**Mean nearest-neighbour distance and density of crystals that contain sulfur**

We calculated the mean nearest-neighbour distance and density of 15 crystals that contain sulfur with PW91, using VASP. The results are collected in the table. We did not compute the mean atomic mass. It was obtained from the chemical formula. PW91 typically overestimates volumes slightly, so its densities are slightly low.

| crystal | mean nearest-neighbour distance (Å) | density (g/cm³) | mean atomic mass (u) |
|---|---|---|---|
| HfS2 (fluorite) | 2.69 | 6.69 | 80.9 |
| GaInS3 (R3c) | 2.43 | 4.49 | 56.1 |
| GaCuSeS (I2_12_12_1) | 2.35 | 4.86 | 61.1 |
| MoTeS (F-43m) | 2.53 | 6.17 | 85.2 |
| Pb4Te2SeS (P2/m) | 3.11 | 7.83 | 149.4 |
| PtTeS (F-43m) | 2.52 | 7.57 | 118.2 |
| CdHgS2 (P-4m2) | 2.58 | 5.90 | 94.3 |
| Mg2SeS (R3m) | 2.50 | 2.67 | 39.9 |
| SiS2 (I-42d) | 2.15 | 2.21 | 30.7 |
| Ge3TeSeS (Cm) | 2.62 | 5.05 | 76.1 |
| Mg2Hg2SeS3 (P3m1) | 2.54 | 5.01 | 78.1 |
| GaAgSeS (I2_12_12_1) | 2.42 | 5.04 | 72.2 |
| NaLiGa2S4 (I-4) | 2.38 | 2.78 | 37.2 |
| SnPb2S3 (Immm) | 2.95 | 6.62 | 104.9 |
| TiS2 (fluorite) | 2.59 | 3.46 | 37.3 |

On the whole, the mean atomic mass tended to be higher where the density was higher. Comparing HfS2 with CdHgS2 gave an exception. HfS2 had a higher density, 6.69 g/cm³ against 5.90 g/cm³, and still a mean atomic mass that was lower, 80.9 u against 94.3 u. CdHgS2 was less dense than HfS2 even though its atoms were heavier. They took up more room, 26.552 Å³ per atom against 20.073 Å³, and that accounted for the difference. The highest density in the table was found for Pb4Te2SeS, at 7.83 g/cm³. The lowest density was that of SiS2, at 2.21 g/cm³. The mean density was 6.66 g/cm³ among the 4 crystals that contain tellurium and 4.52 g/cm³ among the rest.